## Calculated Fermi velocity and density of states near the Fermi level, crystals of two elements

Calculations with PBEsol in SIESTA gave the Fermi velocity and density of states near the Fermi level of 15 crystals of two elements, which are listed in the table. The structures used here had first been relaxed with r2SCAN. The column of mean atomic mass was derived from the chemical formula alone and was not calculated.

```
crystal,structure,mean atomic mass (u),mean Fermi velocity (×10⁵ m/s),DOS within 0.2 eV of the Fermi level (states/eV per atom)
Au3Si,Fm-3m,154.7,11.8,0.2
Au3Ge,Fm-3m,165.9,11.5,0.2
ZrN,rock salt,52.6,10.5,0.3
Al2Pt,antifluorite,83.0,10.0,0.4
PtSi,wurtzite,111.6,9.8,0.3
PtSi,NiAs type,111.6,8.7,0.4
WMo,Cmme,139.9,7.3,0.5
NiSi2,fluorite,38.3,6.7,0.3
LaZn,CsCl type,102.1,4.3,1.0
RhRu,C2/m,102.0,4.1,1.1
AlMo3,Immm,78.7,3.8,0.7
V3Pd,Cu3Au type,64.8,2.7,1.6
V3Au,Cu3Au type,87.4,2.5,1.7
Mn3Pb,Cu3Au type,93.0,2.5,1.4
Ti2N,CdI2 type,36.6,2.1,1.1
```

Where the density of states near the Fermi level was higher, the Fermi velocity was mostly lower. Not every pair followed it. Al2Pt had a higher density of states near the Fermi level than NiSi2 (0.4 states/eV per atom against 0.3 states/eV per atom), but a Fermi velocity of 10.0 ×10⁵ m/s, which was higher than the 6.7 ×10⁵ m/s of NiSi2. Au3Si came out with the highest Fermi velocity (11.8 ×10⁵ m/s), while Ti2N had the lowest (2.1 ×10⁵ m/s). The mean Fermi velocity was 9.5 ×10⁵ m/s for the 3 crystals that contain platinum and 5.8 ×10⁵ m/s for the rest.